Density and volume per atom in crystals that contain chlorine from calculations

For 6 crystals that contain chlorine, the density and volume per atom were calculated with BLYP+D3(BJ). The calculations were done in VASP 6.6.1. The table shows the results. The calculations did not produce the mean atomic mass. It was worked out from the formula.

```json
[
  {"crystal": "LiCl", "structure": "rock salt", "density (g/cm³)": 2.3, "mean atomic mass (u)": 21, "volume per atom (Å³)": 15.48},
  {"crystal": "ClO", "structure": "CsCl type", "density (g/cm³)": 3.2, "mean atomic mass (u)": 26, "volume per atom (Å³)": 13.31},
  {"crystal": "NaCl", "structure": "CsCl type", "density (g/cm³)": 2.5, "mean atomic mass (u)": 29, "volume per atom (Å³)": 19.62},
  {"crystal": "NaCl", "structure": "rock salt", "density (g/cm³)": 2.3, "mean atomic mass (u)": 29, "volume per atom (Å³)": 20.83},
  {"crystal": "K2NaCl3", "structure": "P-3m1", "density (g/cm³)": 2.2, "mean atomic mass (u)": 35, "volume per atom (Å³)": 26.70},
  {"crystal": "CaCl2", "structure": "rutile", "density (g/cm³)": 2.2, "mean atomic mass (u)": 37, "volume per atom (Å³)": 27.82}
]
```

Crystals with a larger volume per atom tend to have a lower density. This is a general trend and not a strict rule. The trend does not hold for NaCl (CsCl type) and LiCl. NaCl (CsCl type) has a volume per atom of 19.62 Å³, while LiCl has 15.48 Å³. However, NaCl (CsCl type) has a density of 2.5 g/cm³, which is higher than the 2.3 g/cm³ of LiCl. A larger volume per atom would make NaCl (CsCl type) less dense. Its atoms, however, are heavier on average than those of LiCl. The values are 29 u and 21 u. Because density is mean atomic mass divided by volume per atom, NaCl (CsCl type) ends up denser.